## Crystals of two elements compared by density of states near the Fermi level and maximum atomic spin moment

This table gives density of states near the Fermi level and maximum atomic spin moment for 8 crystals of two elements. None of these values are measured. They come from r2SCAN calculations carried out in GPAW. Structural relaxation was done beforehand with PBEsol. Unlike the other columns, the mean atomic mass follows from the chemical formula and needs no calculation.

| crystal | mean atomic mass (u) | DOS within 0.2 eV of the Fermi level (states/eV per atom) | max. spin moment of an atom (μB) |
|---|---|---|---|
| NiPt2 (fluorite) | 149.6 | 0.68 | 1.174 |
| Ru3Si (Fm-3m) | 82.8 | 0.92 | 1.633 |
| CrO2 (P4_2/mnm) | 28.0 | 0.17 | 2.133 |
| AlFe3 (Cu3Au type) | 48.6 | 0.36 | 2.524 |
| FeGe2 (I4/mcm) | 67.0 | 0.36 | 1.699 |
| CeTe (rock salt) | 133.9 | 3.72 | 0.887 |
| Ni2Pd (I4/mmm) | 74.6 | 1.19 | 0.889 |
| Co2Pt (CdI2 type) | 104.3 | 0.70 | 2.020 |

Crystals with a larger maximum atomic spin moment mostly have a lower density of states near the Fermi level, though this is a tendency and not a strict rule. Compare Ru3Si with NiPt2. Although Ru3Si has the larger maximum atomic spin moment (1.633 μB versus 1.174 μB), its density of states near the Fermi level of 0.92 states/eV per atom is higher than the 0.68 states/eV per atom of NiPt2.